## Calculated ionisation energy, minimum direct gap and electron affinity of films with (010) faces

The table lists ionisation energy, minimum direct gap and electron affinity for 10 films with (010) faces, calculated with HSE06@PBE in GPAW. All structures were first relaxed with r2SCAN and then used as input.

```
crystal        crystal structure              film  ionisation energy (eV)  minimum direct gap (eV)  electron affinity (eV)
SiO2(010)                     Cc             4.4 Å                   9.676                    7.402                     2.3
PbSO3(010)                P2_1/m            10.8 Å                   6.880                    4.165                     2.7
MgZn2O3(010)                Imm2            14.5 Å                   7.596                    3.393                     4.2
HfGeO4(010)                 Cmmm             9.9 Å                   8.198                    2.807                     5.5
TaTlS3(010)                 Pnma             5.2 Å                   6.760                    2.263                     4.5
InAlN2(010)                   Cm             8.3 Å                   6.085                    2.117                     4.0
In2O3(010)                  Pbcn             5.5 Å                   7.562                    1.972                     5.6
GaAlAs2(010)                  Cm             6.0 Å                   5.801                    1.669                     4.2
AlIn2As3(010)               Imm2            12.6 Å                   5.269                    1.500                     3.8
SiGe3(010)                  Imm2  13.1 Å, H-capped                   4.524                    1.040                     3.5
```

The minimum direct gap ranges from 1.040 eV for SiGe3(010) to 7.402 eV for SiO2(010). A larger minimum direct gap mostly goes with a higher ionisation energy in this table. Compared with HfGeO4(010), PbSO3(010) has a larger minimum direct gap (4.165 eV against 2.807 eV) but a lower ionisation energy (6.880 eV against 8.198 eV), contrary to the tendency. Likewise, TaTlS3(010) has a larger minimum direct gap than In2O3(010) (2.263 eV against 1.972 eV) and yet an ionisation energy that is lower (6.760 eV against 7.562 eV). Of the crystals listed, 5 contain oxygen. Their mean minimum direct gap is 3.948 eV, against 1.718 eV for the others.